Below are calculated values for 10 crystals that contain oxygen. The table gives the formation energy, maximum atomic spin moment and volume per atom, computed with PBE+U in VASP. The mean atomic mass is not a result of the calculations. It follows from the formula.

| crystal | mean atomic mass (u) | formation energy (eV/atom) | max. spin moment of an atom (μB) | volume per atom (Å³) |
|---|---|---|---|---|
| V2In4O9 (Pbam) | 47.0 | -1.866 | 1.8 | 16.1 |
| InFeHg4O7 (P6_3/mmc) | 83.5 | -0.964 | 4.3 | 15.8 |
| K2Co2O3 (P2_1/c) | 34.9 | -1.384 | 2.6 | 15.3 |
| V2PbBi2O9 (Cmc2_1) | 62.2 | -2.001 | 0.0 | 13.6 |
| YMnO3 (P6_3cm) | 38.4 | -3.066 | 3.9 | 12.9 |
| Zn2CoWO6 (R3) | 47.0 | -1.828 | 2.7 | 11.2 |
| Co2RhO4 (Cm) | 40.7 | -1.159 | 2.6 | 10.9 |
| CdCo5O8 (F-43m) | 38.2 | -1.355 | 2.7 | 10.2 |
| Li3VP2O8 (C2/m) | 18.7 | -2.725 | 1.9 | 10.0 |
| Li5Cr4CoO10 (R-3m) | 23.1 | -2.272 | 3.0 | 9.0 |

The largest maximum atomic spin moment belongs to InFeHg4O7, at 4.3 μB. The smallest belongs to V2PbBi2O9, at 0.0 μB. Here the formation energy and the maximum atomic spin moment seem unrelated. Neither tracks the other in a clear way.